Here we have 8 crystals that contain caesium. For each one, the elastic constant C33, density, elastic constant C12 and shear modulus were calculated with PET-OMAD-S in UPET.

| crystal | C33 (GPa) | density (g/cm³) | C12 (GPa) | shear modulus (GPa) |
|---|---|---|---|---|
| CsLaSe2 (R-3m) | 57 | 5.10 | 21 | 14.3 |
| Cs2GeCS (P-6m2) | 74 | 4.99 | 23 | 17.3 |
| Cs2GeSnI6 (P4/m) | 43 | 4.78 | 18 | 9.1 |
| Cs2CuSbBr6 (P4/mmm) | 41 | 4.78 | 14 | 11.7 |
| Cs2AuPCl6 (P4/mmm) | 31 | 4.42 | 30 | 14.1 |
| CsO2 (I4/mmm) | 71 | 4.13 | 28 | 6.3 |
| Cs2Mg5Sn3 (I4/mmm) | 26 | 4.02 | 2 | 12.8 |
| Cs5Br4Cl (I4/m) | 30 | 3.74 | 8 | 5.6 |

CsLaSe2 has the highest density here, 5.10 g/cm³. Cs5Br4Cl has the lowest, 3.74 g/cm³. Now compare the shear modulus with the density. Crystals whose shear modulus is higher mostly have a higher density too. This is a tendency, not a strict rule. Compare Cs2Mg5Sn3 with Cs2GeSnI6. The shear modulus is 12.8 GPa for Cs2Mg5Sn3 and 9.1 GPa for Cs2GeSnI6. The density is 4.02 g/cm³ for Cs2Mg5Sn3 and 4.78 g/cm³ for Cs2GeSnI6. So here the trend breaks, since the density of Cs2Mg5Sn3 is lower.